Table of band gap, mean nearest-neighbour distance and ionisation energy for films that contain oxygen

For 13 films that contain oxygen I calculated the band gap, mean nearest-neighbour distance and ionisation energy with PBEsol in VASP 6.6.1. The results are in the table that follows.

```
crystal         crystal structure                    film  band gap (eV)  mean nearest-neighbour distance (Å)  ionisation energy (eV)
SiO2(010)                  Pna2_1                  10.6 Å          3.710                                1.597                    8.01
MgSiO3(11-20)                 R3c                   9.7 Å          3.625                                1.747                    6.67
SiGeO4(100)               P-42_1m                   6.5 Å          3.040                                1.765                    8.52
MgGeO3(001)                  C2/c                   5.1 Å          2.793                                1.786                    6.39
Ge2N2O(010)                    Cc                  10.8 Å          1.917                                1.797                    6.66
LaVO4(110)               I4_1/amd                   5.3 Å          3.335                                1.821                    7.20
TiO2(010)                    Pbca                  13.8 Å          2.297                                1.867                    7.78
MgTiO3(0001)                  R-3                   4.6 Å          3.457                                1.899                    5.00
YGa3O6(0001)                    –   9 Å, Y at the surface          1.481                                1.925                    2.53
ZrO2(100)                       –   8 Å, O at the surface          3.584                                2.021                    7.34
Mg3ZnO4(11-20)               R-3m                   4.5 Å          0.649                                2.036                    4.34
SnO2(100)                       –  12 Å, O at the surface          1.471                                2.045                    8.07
Bi2TeO2(101)               I4/mmm                  11.4 Å          0.570                                2.408                    3.96
```

Sorting the table by band gap puts most crystals in roughly the reverse order by mean nearest-neighbour distance, so a larger band gap usually means a smaller mean nearest-neighbour distance. An example against the trend: ZrO2(100) has a larger band gap than Ge2N2O(010), 3.584 eV compared with 1.917 eV, and still a larger mean nearest-neighbour distance, 2.021 Å compared with 1.797 Å. The same happens with MgTiO3(0001) and MgGeO3(001). Although MgTiO3(0001) has the larger band gap (3.457 eV versus 2.793 eV), its mean nearest-neighbour distance is larger: 1.899 Å against 1.786 Å for MgGeO3(001). No crystal in the table exceeds SiO2(010) in band gap (3.710 eV), and none falls below Bi2TeO2(101) (0.570 eV).